**Crystals with the rock-salt structure and their mean nearest-neighbour distance, elastic constant C44 and bulk modulus**

The table below lists mean nearest-neighbour distance, elastic constant C44 and bulk modulus for 14 crystals with the rock-salt structure. All values were calculated with AM05 in VASP.

```
crystal  mean nearest-neighbour distance (Å)  C44 (GPa)  bulk modulus (GPa)
LaS                                   2.9038      24.01                  88
TiC                                   2.1460     171.51                 270
TiP                                   2.4613      57.51                 149
MgS                                   2.5929      54.14                  77
ScN                                   2.2363     169.32                 212
SrS                                   3.0017      26.26                  50
ZrC                                   2.3330     155.41                 236
TiN                                   2.1033     167.66                 303
NbC                                   2.2203     166.93                 323
SnTe                                  3.1498      16.73                  45
TaC                                   2.2179     181.49                 350
SnS                                   2.8729      19.98                  60
HfC                                   2.2993     175.74                 256
InN                                   2.3233     121.95                 178
```

TaC has the highest elastic constant C44 in the table, at 181.49 GPa. SnTe has the lowest, at 16.73 GPa. Crystals with a higher bulk modulus mostly have a higher elastic constant C44 as well. It is a tendency, not a strict rule. Compare NbC with HfC. NbC has the higher bulk modulus of the two, 323 GPa against 256 GPa. Its elastic constant C44 is still lower, 166.93 GPa against 175.74 GPa.